The following table holds calculated gap between filled and empty levels and defect formation energy for 10 point defects in crystals that contain selenium. We run all calculations with PBEsol in GPAW.

```json
[
  {"crystal": "Mg3ZnSe4", "crystal structure": "R-3m", "defect": "Mg-on-Zn antisite, cell of 32 atoms", "gap between filled and empty levels (eV)": 0.869, "defect formation energy (eV)": -1.768},
  {"crystal": "LiAlCo4Se8", "crystal structure": "F-43m", "defect": "Li-on-Co antisite, cell of 28 atoms", "gap between filled and empty levels (eV)": 0.000, "defect formation energy (eV)": 0.003},
  {"crystal": "Sb3AsSe3", "crystal structure": "R3m", "defect": "Se-on-Sb antisite, cell of 28 atoms", "gap between filled and empty levels (eV)": 0.000, "defect formation energy (eV)": 0.415},
  {"crystal": "CdPb3Te2Se2", "crystal structure": "R-3m", "defect": "Te-on-Se antisite, cell of 32 atoms", "gap between filled and empty levels (eV)": 0.378, "defect formation energy (eV)": 0.418},
  {"crystal": "Ge2SeS", "crystal structure": "Cm", "defect": "Ge vacancy (site 2 of 2), cell of 35 atoms", "gap between filled and empty levels (eV)": 0.000, "defect formation energy (eV)": 0.606},
  {"crystal": "CdHg2Te2Se", "crystal structure": "P3m1", "defect": "Hg interstitial, cell of 25 atoms", "gap between filled and empty levels (eV)": 0.000, "defect formation energy (eV)": 1.275},
  {"crystal": "Pt2TeSe3", "crystal structure": "–", "defect": "Te-on-Pt antisite (next to 6 Se), sheet, cell of 24 atoms", "gap between filled and empty levels (eV)": 0.053, "defect formation energy (eV)": 1.393},
  {"crystal": "Ge3TeSeS", "crystal structure": "Cm", "defect": "Ge-on-Te antisite, cell of 24 atoms", "gap between filled and empty levels (eV)": 0.000, "defect formation energy (eV)": 1.394},
  {"crystal": "Zn2TeSe", "crystal structure": "P3m1", "defect": "Zn-on-Te antisite, cell of 36 atoms", "gap between filled and empty levels (eV)": 0.299, "defect formation energy (eV)": 3.158},
  {"crystal": "Ga2Se3", "crystal structure": "I4_1md", "defect": "Se-on-Ga antisite, cell of 40 atoms", "gap between filled and empty levels (eV)": 0.399, "defect formation energy (eV)": 3.821}
]
```

In this table, gap between filled and empty levels and defect formation energy show no clear relation.

We treat the defects as neutral and compute their energies for atom exchange with the pure elements.